For 15 sheets that contain platinum, the ionisation energy and electron affinity were calculated with PBEsol using VASP 6.6.1, and the table gives the results.

```
crystal     ionisation energy (eV)  electron affinity (eV)
Pt3Te2Se4                      5.3                    4.24
Pt3Te4S2                       4.7                    4.28
Pt2Se3S                        5.8                    4.39
Pt3Se4S2                       5.9                    4.40
PtSn2Se4S2                     5.7                    4.69
PtSn2Se2S4                     6.2                    4.78
HfPtSnSe6                      5.5                    4.83
PtSnTe4                        4.9                    4.86
ZrPtSe4                        5.0                    4.91
ZrPt3Se8                       5.4                    4.92
ZrPtSnSe6                      5.7                    4.99
HfPtSe2S2                      5.4                    4.99
Zr3PtSe8                       5.3                    5.12
HfPtS4                         6.0                    5.15
Mn2NiPtCl8                     5.8                    5.80
```

Mn2NiPtCl8 has the largest electron affinity, 5.80 eV, while Pt3Te2Se4 has the smallest, 4.24 eV. Across the table, the ionisation energy says little about the electron affinity. For the rest of the table the mean electron affinity is 4.91 eV, compared with 4.46 eV for the 3 crystals that contain tellurium.